### Point defects in crystals that contain cadmium: gap between filled and empty levels and outward shift of the neighbours

The table below gives the gap between filled and empty levels and outward shift of the neighbours of 17 point defects in crystals that contain cadmium, calculated with PBEsol in VASP.

| crystal | crystal structure | defect | gap between filled and empty levels (eV) | mean outward shift of neighbours (Å) |
|---|---|---|---|---|
| MgZn2Cd3O6 | P3m1 | Zn-on-Cd antisite (site 3 of 3), cell of 48 atoms | 0.08 | -0.19 |
| Zn2CdSeS2 | P3m1 | Se vacancy, cell of 23 atoms | 1.24 | -0.14 |
| Cd5HgS6 | Pm | Cd vacancy (site 3 of 5), cell of 23 atoms | 0.00 | -0.11 |
| BeCd3Se2S2 | P3m1 | S-on-Se antisite (next to 3 Be and 1 Cd), cell of 32 atoms | 0.82 | -0.09 |
| Zn2Cd2SeS3 | P3m1 | Zn vacancy (next to 3 S and 1 Se), cell of 31 atoms | 0.00 | -0.07 |
| AlInCdO4 | Cm | Al-on-In antisite, −1.6% biaxial strain in the (11-20) plane, cell of 28 atoms | 0.97 | -0.18 |
| Cd3SeS2 | P3m1 | Se vacancy, cell of 23 atoms | 1.09 | -0.28 |
| Mg2ZnCdTe4 | Cm | Mg-on-Cd antisite, cell of 32 atoms | 1.41 | -0.02 |
| Mg3CdH5F3 | Amm2 | H vacancy (site 2 of 2), cell of 23 atoms | 0.08 | -0.04 |
| CdPbSe2 | R-3m | Pb vacancy, cell of 27 atoms | 0.00 | 0.07 |
| Al2CdS4 | I-4 | Al vacancy (site 2 of 2), cell of 34 atoms | 0.14 | -0.01 |
| Cd3HgSe4 | R3m | Se vacancy (site 1 of 4), cell of 31 atoms | 0.46 | -0.26 |
| Zn3CdSe2S2 | P3m1 | Zn vacancy (site 1 of 3), cell of 31 atoms | 0.00 | -0.11 |
| ZnCd6S7 | R3 | S vacancy (site 3 of 3), cell of 27 atoms | 1.76 | -0.25 |
| Zn5Cd3Se4S4 | Cm | Zn-on-Cd antisite (site 1 of 3), cell of 32 atoms | 1.10 | -0.14 |
| Cd4SeS3 | P3m1 | Se-on-S antisite (site 2 of 3), cell of 32 atoms | 0.74 | 0.08 |
| CdHg5Te6 | P1 | Hg vacancy (site 1 of 3), cell of 23 atoms | 0.00 | -0.22 |

The outward shift of the neighbours is largest for the Se-on-S antisite in Cd4SeS3 and smallest for the Se vacancy in Cd3SeS2, at 0.08 Å and -0.28 Å. In this table, the outward shift of the neighbours and the gap between filled and empty levels do not appear to be related in any clear way. The 3 crystals that contain mercury have a mean outward shift of the neighbours of -0.20 Å, the others one of -0.10 Å.